This table collects PBE results for the net spin moment per atom, density and mean nearest-neighbour distance of 13 crystals that contain vanadium. I performed the calculations with the unnamed plane-wave code.

```
crystal               net moment per atom (μB)  density (g/cm³)  mean nearest-neighbour distance (Å)
Hf11VO24 (Pmm2)                          0.028             9.78                                2.026
V2CoNiGe2 (P-4m2)                        0.153             7.09                                2.378
Ba2VBiO6 (P4/mmm)                        0.068             6.87                                2.179
V4Co2Ni2SiGe3 (Fmm2)                     0.149             6.75                                2.358
VInO3 (R32)                              0.399             6.08                                2.054
HfNbV2O8 (P2)                            0.250             5.55                                1.967
GdVO4 (I4_1/amd)                         1.167             5.36                                1.828
TiV3O8 (Cmmm)                            0.250             4.49                                1.920
TiV3O8 (Immm)                            0.250             4.49                                1.923
TiVO4 (Cmmm)                             0.167             4.35                                1.934
V3MoO8 (Cm)                              0.408             4.34                                1.846
Li2VF6 (P-31m)                           0.111             3.15                                1.912
TiVP4O14 (P1)                            0.050             2.78                                1.576
```

Crystals with a higher density tend to have a larger mean nearest-neighbour distance as well. Compare Hf11VO24 and V4Co2Ni2SiGe3. The density of Hf11VO24 is higher (9.78 g/cm³ against 6.75 g/cm³), but its mean nearest-neighbour distance is smaller (2.026 Å against 2.358 Å), contrary to the tendency. Of all entries, Hf11VO24 has the highest density (9.78 g/cm³) and TiVP4O14 the lowest (2.78 g/cm³). Averaged over the 4 crystals that contain titanium, the density is 4.03 g/cm³. The remaining crystals average 6.11 g/cm³. Measured volumes are usually slightly smaller than those from PBE, so measured densities are usually slightly higher.